Crystals of three elements, volume per atom and density

The volume per atom and density in this table come from PET-OMat-S calculations in UPET 0.3.1 and cover 13 crystals of three elements. I took the mean atomic mass straight from the formula, not from the calculations.

```
crystal           volume per atom (Å³)  density (g/cm³)  mean atomic mass (u)
Zn5Se2S3 (C2)                   21.503            4.487                  58.1
Hf6NiSb2 (P-62m)                20.779           12.192                 152.6
PrClO (P4/nmm)                  19.303            5.516                  64.1
In3Cu4Au (P-6m2)                18.216            9.066                  99.5
LiMgAg2 (P4/mmm)                17.490            5.862                  61.7
TaWMo (Fmm2)                    16.638           15.328                 153.6
Ag2CO3 (C2/c)                   14.675            5.200                  46.0
Ru4GeB (P4mm)                   13.333           10.124                  81.3
Li2W2O7 (P-1)                   13.052            5.708                  44.9
FeTeO4 (Cmmm)                   12.022            5.696                  41.2
TiMnO3 (R-3)                    11.279            4.440                  30.2
Cr3CuN (Pm-3m)                  10.820            7.168                  46.7
ZrTi2N3 (C2/m)                  10.514            6.027                  38.2
```

Volume per atom ranges from 10.514 Å³ for ZrTi2N3 up to 21.503 Å³ for Zn5Se2S3. On the whole, volume per atom rises with mean atomic mass in this table, with some exceptions. One case against the trend: for TaWMo the mean atomic mass is 153.6 u and the volume per atom is 16.638 Å³, for Zn5Se2S3 the mean atomic mass is 58.1 u and the volume per atom is 21.503 Å³. The higher mean atomic mass here comes with the smaller volume per atom.